Density of states near the Fermi level and work function of films with (11-20) faces

All values of density of states near the Fermi level and work function in this table come from optB88-vdW calculations performed with SIESTA on 12 films with (11-20) faces. Before these calculations, the structures had been relaxed with PBEsol.

```
crystal	crystal structure	film	DOS within 0.2 eV of the Fermi level (states/eV per atom)	work function (eV)
SrLa(11-20)	WC type	15.4 Å	1.71	1.351
CaLa2Lu3(11-20)	–	11 Å, Ca at the surface	1.47	1.935
LaLu(11-20)	–	11 Å, La at the surface	1.65	2.254
La2Lu3Sc(11-20)	–	11 Å, Sc at the surface	1.85	2.591
ScHfSi(11-20)	P6_3/mmc	4.7 Å	1.23	2.878
BaGaAg2(11-20)	R-3m	6.9 Å	0.58	3.004
Ti2AlC(11-20)	P6_3/mmc	6.1 Å	0.72	3.106
NiCu(11-20)	WC type	4.9 Å	1.14	4.407
HfNiSi4(11-20)	R-3m	7.3 Å	0.44	4.516
Ba3Ni3Br4F14(11-20)	–	11 Å, Br at the surface	0.46	4.774
Si2GeC(11-20)	P3m1	5.2 Å	0.53	5.127
Ba3Ni3Cl4F14(11-20)	–	11 Å, Cl at the surface	0.32	5.857
```

- There is a general tendency for the work function to be smaller where the density of states near the Fermi level is higher.
- An exception is La2Lu3Sc(11-20): its density of states near the Fermi level (1.85 states/eV per atom) is higher than that of CaLa2Lu3(11-20) (1.47 states/eV per atom), yet its work function, 2.591 eV, is larger than that of CaLa2Lu3(11-20) (1.935 eV).
- Across the table, the density of states near the Fermi level ranges from 0.32 states/eV per atom for Ba3Ni3Cl4F14(11-20) to 1.85 states/eV per atom for La2Lu3Sc(11-20).